### Table of band gap, effective electron mass and effective hole mass for crystals that contain tungsten

The table lists the band gap, effective electron mass and effective hole mass of 9 crystals that contain tungsten, calculated with PBE in CP2K. Crystal structures were relaxed beforehand with rev-vdW-DF2. The column of mean atomic mass is obtained directly from the composition.

| crystal | band gap (eV) | mean atomic mass (u) | electron mass (mₑ) | hole mass (mₑ) |
|---|---|---|---|---|
| W4Te5Se3 (P3m1) | 0.6 | 134 | 0.50 | 1.4 |
| WMoSe3S (P3m1) | 0.8 | 91 | 0.54 | 0.9 |
| W2Mo2Te7Se (P3m1) | 0.6 | 128 | 0.56 | 1.4 |
| WMo3Te4Se4 (Pm) | 0.6 | 108 | 0.57 | 1.3 |
| WMoSe4 (P-3m1) | 0.9 | 99 | 0.58 | 1.0 |
| WMo2O6 (P3m1) | 0.4 | 52 | 0.63 | 0.5 |
| W3MoO8 (Imm2) | 0.7 | 65 | 0.63 | 0.5 |
| WMo3O8 (P-6m2) | 0.5 | 50 | 0.64 | 0.6 |
| WMoS4 (P-3m1) | 0.9 | 68 | 0.65 | 0.8 |

The table shows a broad inverse relation between mean atomic mass and effective electron mass: a higher mean atomic mass usually accompanies a smaller effective electron mass. A deviation: WMo3Te4Se4 has mean atomic mass 108 u and effective electron mass 0.57 mₑ, while WMoSe3S has mean atomic mass 91 u and effective electron mass 0.54 mₑ. Although the mean atomic mass of WMo3Te4Se4 is higher, its effective electron mass is larger.

The 5 crystals that contain selenium have a mean effective electron mass of 0.55 mₑ, the remaining ones 0.64 mₑ. The effective electron mass is largest for WMoS4 and smallest for W4Te5Se3, at 0.65 mₑ and 0.50 mₑ respectively.